# Calculated change in volume per atom and distance to the site's neighbours for point defects in crystals that contain nitrogen

For 9 point defects in crystals that contain nitrogen, the change in volume per atom and distance to the site's neighbours were calculated with PET-MAD-S 1.6 in UPET 0.3.1. The results are listed in the table below.

| crystal | crystal structure | defect | change in volume (%) | mean distance to neighbours (Å) |
|---|---|---|---|---|
| WMo3N4 | Fmm2 | O-doped, cell of 24 atoms | 0.16 | 2.26 |
| Nb2N | CdI2 type | V-doped, cell of 27 atoms | -1.29 | 2.09 |
| Zr3Hf2TaN6 | P3m1 | 25% Nb | -0.67 | 2.24 |
| WN | wurtzite | S-doped, cell of 36 atoms | 2.21 | 2.41 |
| ZrHf2Ta3N6 | P3m1 | 16.7% Nb | 0.08 | 2.23 |
| Ti2Mo2CN | I-4m2 | P-doped, cell of 30 atoms | 4.50 | 2.29 |
| NbN | NiAs type | Mo-doped, cell of 36 atoms | -0.36 | 2.19 |
| HfTi2CN2 | P3m1 | Nb-doped, cell of 24 atoms | -0.88 | 2.24 |
| Ta3CN2 | R32 | Bi-doped, cell of 24 atoms | 3.65 | 2.44 |

With some exceptions, the crystals with larger distances to the site's neighbours are also those with larger changes in volume per atom. Nb-doped HfTi2CN2 and Mo-doped NbN run against this tendency. Although the distance to the site's neighbours of Nb-doped HfTi2CN2 is larger, 2.24 Å as against 2.19 Å, its change in volume per atom (-0.88 %) is smaller than that of Mo-doped NbN (-0.36 %).